**Table of defect formation energy and maximum shift of a host atom for point defects in crystals that contain hafnium**

This table gives defect formation energy and maximum shift of a host atom for 9 point defects in crystals that contain hafnium. The values are not measured. They were calculated with MACE-MPA-0, using MACE 0.3.16.

```
crystal,crystal structure,defect,defect formation energy (eV),max. shift of a host atom (Å)
HfNbC2,P4/mmm,"B interstitial, cell of 33 atoms",2.57,0.44
Ba2SrHf3O9,Cmmm,"O vacancy (site 3 of 4), cell of 29 atoms",6.56,0.20
HfTiSi4,F222,"C interstitial, cell of 37 atoms",2.03,0.27
Hf2TaNbC4,P2/m,"Hf-on-Nb antisite, cell of 32 atoms",-0.87,0.02
ZrHfNb2O8,P422,"Nb vacancy, cell of 23 atoms",2.64,0.58
Zr3HfO8,P-42m,"Zr vacancy (site 1 of 2), cell of 23 atoms",15.45,0.43
HfTiCrN3,Imm2,"Cr vacancy, cell of 29 atoms",-0.20,0.14
HfTiGe2O8,Immm,"O vacancy (next to 2 Ge and 1 Ti), cell of 35 atoms",3.75,0.41
ZrHfO4,P-4m2,"Zr-on-Hf antisite, cell of 24 atoms",0.59,0.03
```

As a rule of thumb for this table, the larger the maximum shift of a host atom, the higher the defect formation energy. Not every pair of crystals follows it. Compare the B interstitial in HfNbC2 and the O vacancy in Ba2SrHf3O9. The B interstitial in HfNbC2 has the larger maximum shift of a host atom, 0.44 Å against 0.20 Å. Its defect formation energy, however, is lower: 2.57 eV against 6.56 eV.

Split the table in two groups. The 5 crystals that contain oxygen have a mean defect formation energy of 5.80 eV, and all others have a mean of 0.88 eV. Among these crystals, the defect formation energy ranges from −0.87 eV for the Hf-on-Nb antisite in Hf2TaNbC4 to 15.45 eV for the Zr vacancy in Zr3HfO8.

Defect energies in this section are for neutral defects, with atoms exchanged with the pure elements.